**Substitution energy, distance to the site's neighbours and change in volume per atom of nitrogen-doped crystals**

The table lists the substitution energy, distance to the site's neighbours and change in volume per atom of 10 nitrogen-doped crystals, calculated with SevenNet-0 in SevenNet.

| crystal | crystal structure | defect | substitution energy (eV) | mean distance to neighbours (Å) | change in volume (%) |
|---|---|---|---|---|---|
| Zr3TiO8 | I-42m | N-doped, cell of 24 atoms | 5.04 | 2.199 | 1.37 |
| Li2TaNbO6 | R3 | N-doped, cell of 40 atoms | 4.86 | 2.180 | 0.98 |
| HfSnO4 | Cmmm | N-doped, cell of 24 atoms | 4.72 | 2.068 | 0.93 |
| Si5SnC6 | P3m1 | N-doped, cell of 48 atoms | -2.66 | 2.047 | -0.68 |
| Ca2PtO4 | Pbam | N-doped, cell of 28 atoms | 3.63 | 2.040 | 0.53 |
| Ta3NbO10 | Amm2 | N-doped, cell of 28 atoms | 4.92 | 2.022 | 1.37 |
| KNaTa2O6 | P4/mmm | N-doped, cell of 40 atoms | 4.67 | 1.985 | 0.60 |
| SrRuTeO6 | P312 | N-doped, cell of 27 atoms | 3.13 | 1.975 | 0.72 |
| SiC | wurtzite | N-doped, cell of 36 atoms | -1.56 | 1.903 | -0.57 |
| LuScAl2O6 | P-3m1 | N-doped, cell of 30 atoms | 5.20 | 1.894 | 0.87 |

Of all the crystals listed, N-doped LuScAl2O6 has the highest substitution energy (5.20 eV) and N-doped Si5SnC6 the lowest (-2.66 eV). In most cases, a crystal with a higher substitution energy also has a larger change in volume per atom. The tendency does not hold for N-doped LuScAl2O6 and N-doped Li2TaNbO6: N-doped LuScAl2O6 has the higher substitution energy, 5.20 eV against 4.86 eV, but a smaller change in volume per atom, 0.87 % against 0.98 %.

Each defect is neutral, and its energy is counted for atoms exchanged with the pure elements.